The table below lists the distance to the site's neighbours and substitution energy of 16 point defects in crystals that contain platinum. All values were calculated with PET-OMAD-S in UPET 0.3.1.

| crystal | crystal structure | defect | mean distance to neighbours (Å) | substitution energy (eV) |
|---|---|---|---|---|
| Al4CuPt | I422 | In-doped, cell of 24 atoms | 3.0439 | 0.56 |
| AlPt | P2_13 | Pb-doped, cell of 32 atoms | 2.7532 | 3.11 |
| LaPtSb | half-Heusler | Sn-doped, cell of 24 atoms | 2.9110 | 0.45 |
| Mg2Pt | antifluorite | Sn-doped, cell of 24 atoms | 2.6687 | −0.26 |
| PtMo3 | Pm-3n | Pd-doped, cell of 32 atoms | 2.7665 | 0.72 |
| ZrTi2PtSi4 | Pm | Ge-doped, cell of 32 atoms | 2.6756 | 0.62 |
| In2Pt | antifluorite | Ir-doped, cell of 24 atoms | 2.7348 | 0.99 |
| HfPt3 | P6_3/mmc | Nb-doped, cell of 32 atoms | 2.7956 | 2.08 |
| PtIrMo6 | Pm-3 | Cu-doped, cell of 32 atoms | 2.7221 | 0.91 |
| PtSe2 | – | Hf-doped, sheet, cell of 36 atoms | 2.6722 | −2.31 |
| Ni3Pd2Pt3Si4 | Pm | Ga-doped, cell of 24 atoms | 2.4738 | 0.57 |
| PdPt | R-3m | Au-doped, cell of 32 atoms | 2.7704 | 0.22 |
| HgPt2Se3 | P-3m1 | In-doped, cell of 36 atoms | 2.6766 | 0.54 |
| Pt3Pb | Cu3Au type | Cd-doped, cell of 32 atoms | 2.8487 | −0.54 |
| ZrPtSi2 | Pmn2_1 | Ir-doped, cell of 32 atoms | 2.5321 | −0.07 |
| Ni6Pt2Si3Ge | Pm | Al-doped, cell of 24 atoms | 2.5589 | −0.39 |

The distance to the site's neighbours does not follow the substitution energy in any recognizable way across the crystals listed.

The defects are treated as neutral, and their energies refer to the exchange of atoms with the pure elements.